# Ionisation energy, electron affinity and band gap in a set of films that contain indium

To get a feel for how such data can be read, we start from a table of 13 films that contain indium. Their ionisation energy, electron affinity and band gap were calculated with r2SCAN in VASP. It is important to know that the atomic positions and cell shapes came from an earlier relaxation with PBEsol.

\begin{tabular}{lrrrrr}
\hline
crystal & crystal structure & film & ionisation energy (eV) & electron affinity (eV) & band gap (eV) \\
\hline
GaIn2As3(010) & Cc & 6.3 Å & 5.18 & 4.7 & 0.5 \\
Al2InP3(010) & Imm2 & 17.8 Å & 5.77 & 4.5 & 1.3 \\
AlInCu2O4(11-20) & R-3m & 4.6 Å & 4.53 & 4.0 & 0.5 \\
LiInO2(11-20) & R-3m & 7.9 Å & 5.54 & 3.7 & 1.9 \\
Ga2In3AsP4(010) & Imm2 & 8.1 Å & 5.25 & 4.0 & 1.2 \\
InAlSb2(11-20) & R3m & 4.5 Å & 5.17 & 3.7 & 1.5 \\
In3SbPN(11-20) & P3m1 & 4.0 Å & 5.34 & 3.7 & 1.7 \\
In2PN(11-20) & R3m & 3.8 Å & 5.61 & 3.8 & 1.8 \\
ScGaInN3(11-20) & P3m1 & 9.5 Å & 4.58 & 4.4 & 0.2 \\
Ga4InP5(11-20) & R3m & 3.9 Å & 5.77 & 3.7 & 2.1 \\
In5SbAs4(100) & I-4m2 & 4.4 Å & 5.02 & 3.6 & 1.4 \\
AlIn2Cu3O6(100) & – & 14 Å, O at the surface & 5.90 & 5.4 & 0.4 \\
GaIn4Sb5(100) & Imm2 & 9.1 Å & 4.75 & 3.8 & 0.9 \\
\hline
\end{tabular}

If we sort the table by electron affinity, AlIn2Cu3O6(100) comes out on top with 5.4 eV, and In5SbAs4(100) sits at the bottom with 3.6 eV. As a rule of thumb for this table, a larger band gap mostly comes with a smaller electron affinity, even if not every pair of crystals follows it. We should not expect the rule to hold for every pair. For In2PN(11-20) and In5SbAs4(100), the band gap values are 1.8 eV and 1.4 eV, so In2PN(11-20) has the larger one, but the electron affinity values are 3.8 eV and 3.6 eV, and the electron affinity of In2PN(11-20) is larger.